Computed volume per atom, density and density of states near the Fermi level of crystals of two elements

Below are 9 crystals of two elements with their volume per atom, density and density of states near the Fermi level. All values are calculated: r2SCAN, run in VASP 6.6.1.

| crystal | volume per atom (Å³) | density (g/cm³) | DOS within 0.2 eV of the Fermi level (states/eV per atom) |
|---|---|---|---|
| Ni4W (I4/m) | 11.382 | 12.214 | 0.9 |
| BeAu (CsCl type) | 12.775 | 13.387 | 0.2 |
| Cu2Pt (P2_1/m) | 12.971 | 13.749 | 0.4 |
| LaSi (Pnma) | 25.836 | 5.367 | 0.8 |
| ZnO (CsCl type) | 9.323 | 7.247 | 0.1 |
| Li3Pd (I4/mmm) | 14.541 | 3.633 | 0.3 |
| Zr3Hf (P-6m2) | 23.188 | 8.095 | 0.8 |
| Cr3Pt (Pm-3n) | 12.408 | 11.746 | 1.5 |
| SiPb3 (P-6m2) | 28.811 | 9.361 | 0.5 |

Sorting by density of states near the Fermi level gives no clear order in the volume per atom. Cr3Pt has the highest density of states near the Fermi level in the table, 1.5 states/eV per atom. ZnO has the lowest, 0.1 states/eV per atom.